### Crystals that contain aluminium: elastic constant C11, transverse speed of sound and elastic constant C13

Calculated with PET-OMat-S in UPET, the elastic constant C11, transverse speed of sound and elastic constant C13 of 12 crystals that contain aluminium are collected in the table below.

```
crystal,C11 (GPa),transverse speed of sound (km/s),C13 (GPa)
TaAl2Ru3 (P4/mmm),372,3.301,119.0
Al3Co2 (R-3m),195,3.375,65.7
Mn4Al5Co (P4/mmm),305,4.142,104.0
Sr3AlN3 (P6_3/m),94,2.908,42.5
AlGaIn3Sb5 (R3m),68,1.944,20.6
TiAl5Rh (P4/mmm),213,3.972,77.5
GaAlSb2 (R3m),92,2.490,23.3
TiAl2Ru3 (P-3m1),321,3.368,135.4
AlPbAsSe (P4/mmm),90,2.069,25.2
AlInP2 (P3m1),121,3.248,34.5
AlCuIrRu (P4mm),294,2.576,182.4
Al4In2BiAs4P (P3m1),94,2.410,34.2
```

The highest transverse speed of sound in the table belongs to Mn4Al5Co (4.142 km/s), the lowest to AlGaIn3Sb5 (1.944 km/s). The transverse speed of sound and the elastic constant C11 tend to rise together: crystals with a higher transverse speed of sound mostly show a higher elastic constant C11.

With a transverse speed of sound of 3.972 km/s, TiAl5Rh exceeds TaAl2Ru3 (3.301 km/s) in this respect, yet the elastic constant C11 of TiAl5Rh, 213 GPa, is lower than that of TaAl2Ru3, 372 GPa. Likewise, Al3Co2 has a higher transverse speed of sound than AlCuIrRu (3.375 km/s and 2.576 km/s, respectively), but the elastic constant C11 of Al3Co2 is lower, at 195 GPa against 294 GPa. Although the transverse speed of sound of TaAl2Ru3 (3.301 km/s) is close to that of AlInP2 (3.248 km/s), the elastic constants C11 are clearly apart, 372 GPa and 121 GPa. It remains open from calculations of this kind whether all these crystals can be made, since some exist only on paper.